Below are static permittivity and mean nearest-neighbour distance of 8 crystals that contain carbon, calculated with PBEsol using the unnamed code.

| crystal | static relative permittivity | mean nearest-neighbour distance (Å) |
|---|---|---|
| Al4C3 (R-3m) | 17 | 1.965 |
| GeC (P6_3mc) | 11 | 1.975 |
| SiC (P6_3mc) | 11 | 1.885 |
| SiC (zinc blende) | 10 | 1.887 |
| CaZnC2O6 (R-3) | 10 | 1.477 |
| CaCdC2O6 (R-3) | 10 | 1.496 |
| CaMgC2O6 (R-3) | 8 | 1.476 |
| CuCSN (R3m) | 6 | 1.468 |

Crystals with a larger mean nearest-neighbour distance mostly have a higher static permittivity as well. Compare GeC with Al4C3. GeC has the larger mean nearest-neighbour distance, 1.975 Å against 1.965 Å, and still its static permittivity of 11 is lower than the 17 of Al4C3. These results say nothing about whether every crystal here can be made. Some are known only on paper.